## On the minimum direct gaps of crystals of space group P4/mmm

For 9 crystals of space group P4/mmm, the minimum direct gaps were calculated with B3LYP, using VASP 6.6.1. The results are collected in the following table. The crystal structures had been relaxed beforehand with PBEsol. No calculation was needed for the mean atomic mass, which was obtained from the formula of each crystal.

```
crystal,mean atomic mass (u),minimum direct gap (eV)
Sr2HfSnO6,56.8,5.849
BaSrZr2O6,50.3,5.256
SrTi2GeO6,35.2,3.887
K2PtCl4,59.3,3.739
Ba2HfTiO6,59.7,3.710
HfTi2Pb3O9,69.3,3.250
ScAlN2,25.0,2.289
Y2Sc5GaN8,36.5,1.620
K4NiPtH4,41.4,1.467
```

The minimum direct gap and the mean atomic mass did not show any clear connection here. Among the crystals of the table, Sr2HfSnO6 had the largest minimum direct gap, at 5.849 eV, and K4NiPtH4 the smallest, at 1.467 eV. Calculations of this kind did not show whether all of these crystals could be made, and some of them existed only on paper.